PBE+U calculations with SIESTA were performed for 7 crystals that contain titanium, and the resulting band gaps are given in the table. Prior to these calculations, all structures were relaxed with LDA. Unlike the other quantities, the mean atomic mass is fixed by the chemical formula and requires no calculation.

| crystal | mean atomic mass (u) | band gap (eV) |
|---|---|---|
| TiSiO4 (Cmmm) | 23.3 | 1.5 |
| NaLaTi2O6 (P4/mmm) | 35.4 | 2.4 |
| HfTi3O8 (P2/m) | 37.5 | 2.3 |
| La2Ti3Ag2O10 (I4/mmm) | 46.9 | 1.8 |
| BaCaHfTiO6 (I-4) | 50.0 | 3.2 |
| Ba2ZrTiO6 (Amm2) | 51.0 | 2.9 |
| Ti2SnPb3O9 (Cmmm) | 65.3 | 2.7 |

As a general tendency, crystals whose band gap is larger also have a higher mean atomic mass. One counterexample is found in NaLaTi2O6, whose band gap is larger than that of La2Ti3Ag2O10 (2.4 eV against 1.8 eV) while its mean atomic mass is lower (35.4 u against 46.9 u).

The trend is also broken by BaCaHfTiO6 and Ti2SnPb3O9, since the band gap of BaCaHfTiO6 (3.2 eV) is larger than that of Ti2SnPb3O9 (2.7 eV), while the mean atomic mass of BaCaHfTiO6 (50.0 u) is lower than that of Ti2SnPb3O9 (65.3 u). Among the crystals listed, BaCaHfTiO6 exhibits the largest band gap, at 3.2 eV, while TiSiO4 exhibits the smallest, at 1.5 eV. It is not shown by such calculations that all of these crystals can be produced, and several are known only from theory.